Calculated formation energy, density and band gap for crystals of space group Pnma that contain oxygen

The table lists the formation energy, density and band gap of 9 crystals of space group Pnma that contain oxygen, calculated with PBE in VASP.

```
crystal,formation energy (eV/atom),density (g/cm³),band gap (eV)
ZnSO4,-1.40,3.721,3.81
Cs3ClO,-1.40,4.058,1.58
HfSO5,-2.30,4.294,4.19
PbZrO3,-2.50,7.981,2.71
MgSiO3,-2.62,3.979,5.44
MgAl2O4,-2.85,3.632,4.69
ScHO2,-2.62,3.200,4.61
ZnSeO4,-0.90,4.351,2.12
Li2HClO,-1.71,1.459,5.21
```

The density mostly falls as the band gap rises across the table. MgSiO3 has a larger band gap than ScHO2 (5.44 eV against 4.61 eV). Its density, at 3.979 g/cm³, is nevertheless higher than the 3.200 g/cm³ of ScHO2. A further exception: PbZrO3 has a larger band gap than Cs3ClO (2.71 eV against 1.58 eV), while the density of PbZrO3 (7.981 g/cm³) is higher than that of Cs3ClO (4.058 g/cm³). The highest density is found for PbZrO3 and the lowest for Li2HClO, with 7.981 g/cm³ and 1.459 g/cm³.